Calculated minimum direct gaps for crystals that contain antimony

Below are minimum direct gaps of 7 crystals that contain antimony. None of the values is measured. They were computed in Elk with PBE. Structure relaxation used a different method: LDA. The formula determines the mean atomic mass. No calculation was involved.

| crystal | mean atomic mass (u) | minimum direct gap (eV) |
|---|---|---|
| CuSbCl4 (P2/m) | 54.5 | 1.098 |
| Al6SbAs5 (P3m1) | 54.9 | 0.888 |
| Al2SbAs (R3m) | 62.7 | 0.548 |
| LiZnSb (P6_3mc) | 64.7 | 0.510 |
| AlGaSbAs (P3m1) | 73.3 | 0.377 |
| CuSbBr4 (P2/m) | 84.2 | 0.851 |
| CuSbI4 (P2/m) | 115.5 | 0.497 |

- The minimum direct gap and the mean atomic mass tend to move in opposite directions. Crystals with a larger minimum direct gap mostly have a lower mean atomic mass.
- Compare CuSbBr4 with LiZnSb. The minimum direct gap of CuSbBr4 is larger, at 0.851 eV against 0.510 eV. The mean atomic mass of CuSbBr4 is higher, at 84.2 u against 64.7 u. This breaks the trend.
- No crystal here exceeds CuSbCl4 in minimum direct gap, at 1.098 eV. None falls below AlGaSbAs, at 0.377 eV.